For 9 crystals of three elements, the formation energies given in the table were obtained from PBEsol calculations performed with ABINIT. The column of mean atomic masses is derived from the formulas and is not a result of the calculations.

| crystal | structure | formation energy (eV/atom) | mean atomic mass (u) |
|---|---|---|---|
| ScZrN2 | P4/mmm | −2.0987 | 41 |
| TiNbSi4 | I4/mmm | −0.1794 | 42 |
| LiCdN | P2_1/c | −0.0093 | 44 |
| LuZr2B6 | R-3m | −0.9901 | 47 |
| FeRuS4 | P2/m | −0.6665 | 48 |
| LuAlO3 | P3m1 | −3.0927 | 50 |
| Cs3GaO3 | C2/m | −1.5993 | 74 |
| ZrTaSi2 | Immm | −0.4529 | 82 |
| Cd2TeSe | Pmn2_1 | −0.4566 | 108 |

The formation energy ranges from −3.0927 eV/atom for LuAlO3 to −0.0093 eV/atom for LiCdN. No systematic connection between the mean atomic mass and the formation energy is apparent in these data.